## Calculated mean nearest-neighbour distance, Debye temperature and Poisson's ratio for crystals that contain magnesium

Below you will find mean nearest-neighbour distance, Debye temperature and Poisson's ratio of 9 crystals that contain magnesium. The numbers come from MACE-MPA-0 calculations run in MACE. The mean atomic mass column is worked out from the formula and is not an output of the calculations.

```
crystal,structure,mean nearest-neighbour distance (Å),mean atomic mass (u),elastic Debye temperature (K),Poisson's ratio
Mg6ZnCdO8,C2/m,2.1324,28.2,648,0.2625
Mg2SiSnN4,Aem2,1.8766,31.4,577,0.2825
MgAl4HgO8,F-43m,1.9668,32.9,562,0.3166
Mg6ZnCdS8,P-1,2.6040,36.3,438,0.2617
LaMg2NbO6,C2/m,2.0330,37.6,422,0.3443
MgZnSe2,P3m1,2.5304,61.9,254,0.3224
MgZn3Se4,Pm,2.4999,67.0,251,0.3191
Mg3HgSe2S2,P3m1,2.5399,61.9,237,0.3410
Mg4Zn3HgTe6Se2,Cm,2.6532,88.6,192,0.3262
```

For Poisson's ratio, the range runs from 0.2617 for Mg6ZnCdS8 up to 0.3443 for LaMg2NbO6. Sorting by Poisson's ratio mostly sorts by Debye temperature in reverse: crystals with a higher Poisson's ratio generally show a lower Debye temperature. The trend breaks for Mg2SiSnN4 and Mg6ZnCdS8. With 0.2825 against 0.2617, the Poisson's ratio of Mg2SiSnN4 is higher, while its Debye temperature of 577 K is higher than the 438 K of Mg6ZnCdS8. Likewise, LaMg2NbO6 has a higher Poisson's ratio than MgZn3Se4 (0.3443 against 0.3191), but a Debye temperature that is higher (422 K against 251 K). The Poisson's ratio hardly differs between MgAl4HgO8 (0.3166) and MgZn3Se4 (0.3191), while the Debye temperature clearly does (562 K and 251 K). For Poisson's ratio, the mean is 0.3272 across the 4 crystals that contain selenium and 0.2935 across the others.